Calculated gap between filled and empty levels and maximum shift of a host atom of oxygen interstitials

The table below lists the gap between filled and empty levels and maximum shift of a host atom of 8 oxygen interstitials, as calculated with GFN1-xTB in tblite.

| crystal | crystal structure | defect | gap between filled and empty levels (eV) | max. shift of a host atom (Å) |
|---|---|---|---|---|
| Ge | P6_3/mmc | O interstitial, +1.2% biaxial strain in the (0001) plane, cell of 37 atoms | 0.03 | 0.521 |
| BN | wurtzite | O interstitial, cell of 37 atoms | 8.00 | 0.610 |
| BP | P-6m2 | O interstitial, cell of 37 atoms | 0.08 | 0.670 |
| WS2 | P6_3/mmc | O interstitial, +2% biaxial strain in the (0001) plane, cell of 25 atoms | 0.98 | 0.369 |
| SiC | P6_3mc | O interstitial, −0.75% biaxial strain in the (0001) plane, cell of 33 atoms | 1.90 | 0.543 |
| Si7Ge | P-4m2 | O interstitial, −3% biaxial strain in the (001) plane, cell of 33 atoms | 0.17 | 0.539 |
| W3MoSe6S2 | P3m1 | O interstitial, cell of 37 atoms | 0.84 | 1.434 |
| W2MoS6 | Cm | O interstitial, cell of 28 atoms | 1.15 | 0.822 |

For these crystals, maximum shift of a host atom and gap between filled and empty levels appear to vary independently of each other. The largest maximum shift of a host atom in the table belongs to the O interstitial in W3MoSe6S2 (1.434 Å), the smallest to the O interstitial in WS2 (0.369 Å).